**Band gap, density and mean nearest-neighbour distance for a set of crystals that contain bismuth**

For 10 crystals that contain bismuth, the table gives band gap, density and mean nearest-neighbour distance. The values come from PBE+D3(BJ) calculations that I run in the unnamed plane-wave code. The mean atomic mass is taken from the formula, not from the calculations.

| crystal | structure | mean atomic mass (u) | band gap (eV) | density (g/cm³) | mean nearest-neighbour distance (Å) |
|---|---|---|---|---|---|
| PdBi2 | I4/mmm | 175 | 0.000 | 12.07 | 2.9674 |
| ZnBi2 | I4/mmm | 161 | 0.000 | 10.46 | 3.0365 |
| Bi2S | P-3m1 | 150 | 0.000 | 8.75 | 2.9583 |
| Bi4Te3Se3 | R-3m | 146 | 0.210 | 7.85 | 3.0036 |
| Bi3Se4 | R-3m | 135 | 0.000 | 7.90 | 2.9122 |
| Bi2Sb2Te5S | Pm | 133 | 0.268 | 7.02 | 2.9437 |
| BiSbTe2Se | P2_1/m | 133 | 0.148 | 7.13 | 2.9025 |
| Bi2As2Te3Se3 | Cm | 119 | 0.000 | 7.01 | 2.7080 |
| Bi2SeO5 | Aem2 | 72 | 2.845 | 7.42 | 1.9538 |
| LiBiO2 | P4mm | 62 | 1.531 | 7.43 | 2.0506 |

As a rule, though not a strict one, a crystal with a higher mean atomic mass has a smaller band gap. Compare Bi4Te3Se3 with Bi2As2Te3Se3. The mean atomic mass is 146 u for Bi4Te3Se3 and 119 u for Bi2As2Te3Se3. The band gap is 0.210 eV and 0.000 eV. So Bi4Te3Se3 has the higher mean atomic mass and yet the larger band gap.